**Minimum direct gaps of crystals of space group C2/m**

We calculate the minimum direct gaps of 11 crystals of space group C2/m. We use GLLB-SC and run the calculations in GPAW 26.7.0. The table below shows the results. Before these calculations we relax all structures with rev-vdW-DF2. No calculation gives the mean atomic mass. We take it from the formula.

```
crystal     minimum direct gap (eV)  mean atomic mass (u)
FeTe2C2N2                       1.7                    52
GeSn3O4                         3.2                    62
GeSnBi4S8                       1.2                    92
BaSn2PbF8                       6.5                    61
WMoTe3Se                        1.4                   124
Sn2OF2                          4.2                    58
GeSnBi4Te8                      0.8                   146
MoTeSe                          1.3                   101
WMoTe4                          1.3                   132
GeSnSb4Te8                      0.3                   121
GeSnBi4Se8                      0.7                   119
```

GeSnSb4Te8 shows the smallest minimum direct gap, 0.3 eV. BaSn2PbF8 shows the largest, 6.5 eV. As a rule, a larger minimum direct gap comes with a lower mean atomic mass. The rule is a tendency, not a law. GeSnBi4S8 has a minimum direct gap of 1.2 eV and a mean atomic mass of 92 u. WMoTe3Se has a larger minimum direct gap, 1.4 eV. Its mean atomic mass, 124 u, is nonetheless higher. This pair goes against the trend. WMoTe4 and GeSnBi4Se8 give one more counterexample. Here WMoTe4 has the larger minimum direct gap: 1.3 eV versus 0.7 eV. But the mean atomic mass of WMoTe4 is 132 u, and that value is higher than the 119 u of GeSnBi4Se8.